## Formation energy, volume per atom and density across crystals of three elements

For 6 crystals of three elements, the formation energy, volume per atom and density were calculated with PBE+D3(BJ) using GPAW, and the results are collected below. Keep in mind that the mean atomic mass comes straight from the formula, not from the calculations.

| crystal | mean atomic mass (u) | formation energy (eV/atom) | volume per atom (Å³) | density (g/cm³) |
|---|---|---|---|---|
| Mg2AsBr (P3m1) | 50.86 | −0.805 | 25.9 | 3.3 |
| Nb3MoS8 (Cm) | 52.60 | −1.147 | 18.1 | 4.8 |
| TaNbS4 (P2/m) | 67.02 | −1.169 | 18.3 | 6.1 |
| TiMoSe4 (P-3m1) | 76.62 | −0.824 | 20.3 | 6.3 |
| GaBiI (P-3m1) | 135.20 | −0.211 | 30.6 | 7.3 |
| PtSeS (P-3m1) | 102.04 | −0.397 | 18.5 | 9.2 |

- In general, where the density is higher, the mean atomic mass is higher too, with some exceptions.
- It does not hold for PtSeS and GaBiI. Here the crystal with the higher density, PtSeS (9.2 g/cm³ against 7.3 g/cm³), is also the one whose mean atomic mass is lower (102.04 u against 135.20 u).
- Although the atoms in GaBiI weigh more on average than those in PtSeS, GaBiI has the lower density. Each atom in GaBiI occupies 30.6 Å³, compared with 18.5 Å³ in PtSeS, and because density is mean atomic mass divided by volume per atom, the larger volume decides the matter.